The table lists the density, formation energy, maximum zone-centre phonon frequency without LO shift and elastic constant C33 of 16 crystals that contain magnesium, calculated with PET-OMAD-S in UPET 0.3.1.

| crystal | density (g/cm³) | formation energy (eV/atom) | max. phonon at Γ, no LO shift (cm⁻¹) | C33 (GPa) |
|---|---|---|---|---|
| MgHgS2 (P4/mmm) | 6.31 | -0.7453 | 277.5 | 125.3 |
| Mg3Pb3SeS5 (P3m1) | 5.91 | -0.9538 | 319.7 | 111.6 |
| MgCu2N2 (P-3m1) | 5.86 | 0.1395 | 451.1 | 160.7 |
| MgAg2SnSe4 (I-42m) | 5.24 | -0.4404 | 274.6 | 64.0 |
| MgCd3Te2S2 (R3m) | 4.91 | -0.5973 | 355.6 | 77.2 |
| Mg2SiGeSe6 (R3) | 4.78 | -0.5679 | 342.4 | 98.4 |
| MgZn3Te2S2 (P3m1) | 4.60 | -0.7131 | 342.9 | 96.6 |
| KMgBi (P4/nmm) | 4.58 | -0.5035 | 240.2 | 30.5 |
| Mg2AlAgTe4 (I-42m) | 4.55 | -0.5488 | 302.4 | 51.8 |
| Mg2SiSnN4 (I-4) | 4.26 | -0.8411 | 755.4 | 175.3 |
| MgZn2CdS4 (P3m1) | 3.84 | -0.9031 | 384.1 | 116.0 |
| MgZnCdS3 (P3m1) | 3.73 | -0.9398 | 365.2 | 110.2 |
| MgSiGe (R3m) | 3.53 | -0.0408 | 338.3 | 89.1 |
| Li2MgSb (P4/mmm) | 3.44 | -0.4326 | 314.5 | 70.6 |
| Mg3BeSeS3 (R3m) | 2.52 | -1.1933 | 587.5 | 118.2 |
| Mg6AsP3 (R-3m) | 2.39 | -0.4633 | 375.1 | 100.0 |

Mg2SiSnN4 has the highest elastic constant C33 of all entries, 175.3 GPa, while KMgBi has the lowest elastic constant C33, 30.5 GPa. For most pairs of crystals in the table, the one with the higher elastic constant C33 also has the higher maximum zone-centre phonon frequency without LO shift. Compared with MgCd3Te2S2, MgHgS2 has a higher elastic constant C33 (125.3 GPa against 77.2 GPa) and nevertheless a lower maximum zone-centre phonon frequency without LO shift (277.5 cm⁻¹ against 355.6 cm⁻¹).

Calculations of this kind do not establish whether all of these crystals can be synthesized. Some of them exist only as computed structures.